Results for crystals that contain vanadium: Fermi velocity and density of states at the Fermi level

All values below come from PBEsol calculations in GPAW 26.7.0 and give the Fermi velocity and density of states at the Fermi level of 8 crystals that contain vanadium.

```
crystal	mean Fermi velocity (×10⁵ m/s)	DOS at the Fermi level (states/eV per atom)
LiVSe2 (R-3m)	0.86	1.48
HfVNi2 (P4/mmm)	2.48	1.40
VCo2 (CdI2 type)	2.67	1.35
VFe2 (CdI2 type)	2.75	1.32
VCr2 (CdI2 type)	3.64	1.07
VAlRe2 (F-43m)	3.72	0.94
V2CO (R-3m)	4.21	0.52
VPbCO (P3m1)	5.22	0.20
```

The density of states at the Fermi level ranges from 0.20 states/eV per atom for VPbCO to 1.48 states/eV per atom for LiVSe2. Without exception, each step up in Fermi velocity is a step down in density of states at the Fermi level.